The table lists the mean nearest-neighbour distance and ionisation energy of 14 sheets that contain tungsten, calculated with PBE in CP2K 2026.2.

| crystal | mean nearest-neighbour distance (Å) | ionisation energy (eV) |
|---|---|---|
| WTeSe | 2.6348 | 4.724 |
| W3Te2Se4 | 2.5977 | 4.830 |
| W3Te2S4 | 2.4907 | 4.999 |
| W2Se3S | 2.4818 | 5.179 |
| W3Se4S2 | 2.4752 | 5.261 |
| WSeS | 2.4640 | 5.325 |
| WMoSe2S2 | 2.4605 | 5.392 |
| WMo3Se2S6 | 2.4364 | 5.716 |
| W2SeS3 | 2.4356 | 5.514 |
| WMoSeS3 | 2.4352 | 5.648 |
| W3MoSe2S6 | 2.4344 | 5.586 |
| NbReW2S8 | 2.4101 | 5.714 |
| Cu2WS4 | 2.2705 | 5.559 |
| WMoO4 | 2.0304 | 6.900 |

The mean nearest-neighbour distance and the ionisation energy tend to move in opposite directions: a larger mean nearest-neighbour distance usually goes with a lower ionisation energy. WMo3Se2S6 and Cu2WS4 break the pattern. The mean nearest-neighbour distance is 2.4364 Å for WMo3Se2S6 and 2.2705 Å for Cu2WS4, yet the ionisation energy of WMo3Se2S6, 5.716 eV, is higher than the 5.559 eV of Cu2WS4. WMoO4 has the highest ionisation energy in the table, 6.900 eV, and WTeSe has the lowest, 4.724 eV.